**Table of density and volume per atom: crystals of space group Amm2 that contain nitrogen**

The table below lists the density and volume per atom of 7 crystals of space group Amm2 that contain nitrogen, calculated at the PBE+D3(BJ) level with VASP.

| crystal | density (g/cm³) | volume per atom (Å³) |
|---|---|---|
| VBiBr2N2 | 7.130 | 17.38 |
| Al3Ga3As2N4 | 4.643 | 14.78 |
| Al3Ga3P2N4 | 4.039 | 13.98 |
| GaB5As2N4 | 3.645 | 12.51 |
| AlB5P2N4 | 2.327 | 11.83 |
| AlPN2 | 3.037 | 11.75 |
| Al2InB3N6 | 3.797 | 10.40 |

The highest density belongs to VBiBr2N2 (7.130 g/cm³) and the lowest to AlB5P2N4 (2.327 g/cm³). The data suggest that the density is generally higher for crystals with a larger volume per atom. This does not hold for every pair. AlB5P2N4 has the larger volume per atom (11.83 Å³ against 10.40 Å³ for Al2InB3N6), yet its density is lower: 2.327 g/cm³ against 3.797 g/cm³. Density is obtained by dividing the mean atomic mass by the volume per atom. If these are in u and Å³, a factor of 1.6605 converts the result to g/cm³. The 3 crystals that contain phosphorus have a mean density of 3.134 g/cm³, against 4.804 g/cm³ for the remainder.